## Computed density and mean nearest-neighbour distance, crystals that contain gallium

Calculations with PET-MAD-S 1.6 in UPET gave the density and mean nearest-neighbour distance of the 14 crystals that contain gallium in this table. Unlike the other columns, the mean atomic mass comes from the formula, not from the calculations.

| crystal | structure | mean atomic mass (u) | density (g/cm³) | mean nearest-neighbour distance (Å) |
|---|---|---|---|---|
| AlGaIn6Te8 | Amm2 | 113 | 5.72 | 2.845 |
| ScGaGeTe4 | I-4m2 | 100 | 5.78 | 2.915 |
| Al2GaInSbAs3 | P2_1 | 73 | 4.73 | 2.510 |
| ZnGa | Fmm2 | 68 | 6.47 | 2.425 |
| GaIn2S3 | Immm | 66 | 5.17 | 2.732 |
| Al2Ga3As5 | I-4m2 | 64 | 4.63 | 2.456 |
| Ga3InAs2N2 | Pm | 63 | 5.95 | 2.135 |
| Y3GaN4 | P-43m | 49 | 4.97 | 2.113 |
| Al3Ga2As2P3 | Imm2 | 46 | 3.60 | 2.383 |
| GaCu2BS4 | I-4 | 42 | 4.29 | 2.076 |
| ScAlGaInN4 | Cm | 39 | 6.29 | 2.125 |
| Ga3AlN4 | P3m1 | 37 | 5.45 | 1.924 |
| Al3Ga2InN6 | P31m | 35 | 5.04 | 1.922 |
| Sc4GaN5 | R-3m | 32 | 4.88 | 2.207 |

The density ranges from 3.60 g/cm³ for Al3Ga2As2P3 to 6.47 g/cm³ for ZnGa. Sorting by mean atomic mass does not sort the crystals by density in any clear way. Al2Ga3As5 and Ga3InAs2N2 have nearly the same mean atomic mass (64 u and 63 u), but their density differs clearly: 4.63 g/cm³ against 5.95 g/cm³.

Such calculations leave open whether every crystal here can be made. Some exist only on paper.